The maximum lasting d-shell moment, Sommerfeld coefficient and maximum instantaneous d-shell moment reported here for 9 crystals of three elements are calculated values. They were obtained with w2dynamics, using PBEsol+DMFT. Prior to these calculations, all structures had been relaxed with r2SCAN. The calculations assume a paramagnet at 600 K.

```
crystal   structure  max. lasting moment of a d shell (μB)  Sommerfeld coefficient γ (mJ/(K²·mol of atoms))  max. instantaneous moment of a d shell (μB)
MoSiC2       P6_3mc                                   0.13                                              0.7                                         1.74
Co3IrSi4         R3                                   0.08                                              0.4                                         1.32
TaMoC2         Pmm2                                   0.14                                              1.7                                         1.72
TiCu4Pt       F-43m                                   0.12                                              0.7                                         1.64
AlCo2Ge2      P-3m1                                   0.06                                              0.9                                         1.32
HfMoSi        P-62m                                   0.24                                              3.2                                         1.76
TiSiGe         F222                                   0.06                                              1.0                                         1.64
TaVB4          Pmma                                   0.27                                              1.3                                         1.81
Ti3AlC        Pm-3m                                   0.12                                              1.5                                         1.60
```

Among the crystals in the table, 3 contain molybdenum. Their mean maximum instantaneous d-shell moment is 1.74 μB, while that of the others is 1.55 μB. In general, a larger maximum lasting d-shell moment is accompanied by a larger maximum instantaneous d-shell moment. One deviation from the trend is found when Co3IrSi4 is compared with TiSiGe: with a larger maximum lasting d-shell moment (0.08 μB against 0.06 μB), Co3IrSi4 nevertheless has a maximum instantaneous d-shell moment that is smaller (1.32 μB against 1.64 μB).